# Crystals that contain tantalum: effective hole masses

The table below lists the effective hole masses of 12 crystals that contain tantalum, calculated with PBE in VASP. The geometries come from an earlier relaxation with LDA. The mean atomic mass is determined by the formula and does not depend on the calculations.

```
crystal,structure,mean atomic mass (u),hole mass (mₑ)
TaPb2BiO6,I4/m,90,0.45
TaSn2BiO6,I4/m,72,0.46
Sr2TaBiO6,I4/m,66,0.45
LaYTa2O8,C2,60,2.03
Ba2ScTaO6,P4/mmm,60,1.58
Ta3SbO10,Pmm2,59,1.96
Ta3NbO10,Pm,57,2.01
Ca2TaBiO6,I4/m,57,0.47
LaYTaNbO8,C2,52,1.82
TaNbO5,Pmc2_1,51,5.09
Na2Li2Ta3NbO12,R3,44,2.44
Na2Li2TaNb3O12,R3,36,2.44
```

Averaged over the 4 crystals that contain bismuth, the effective hole mass is 0.46 mₑ. The remaining crystals average 2.42 mₑ. On the whole, the mean atomic mass is lower where the effective hole mass is larger. Compare LaYTa2O8 with Ca2TaBiO6: LaYTa2O8 has the larger effective hole mass (2.03 mₑ against 0.47 mₑ) but the higher mean atomic mass (60 u against 57 u).

Not all of these crystals are necessarily obtainable in practice. Some exist only on paper, and calculations like these cannot settle the question.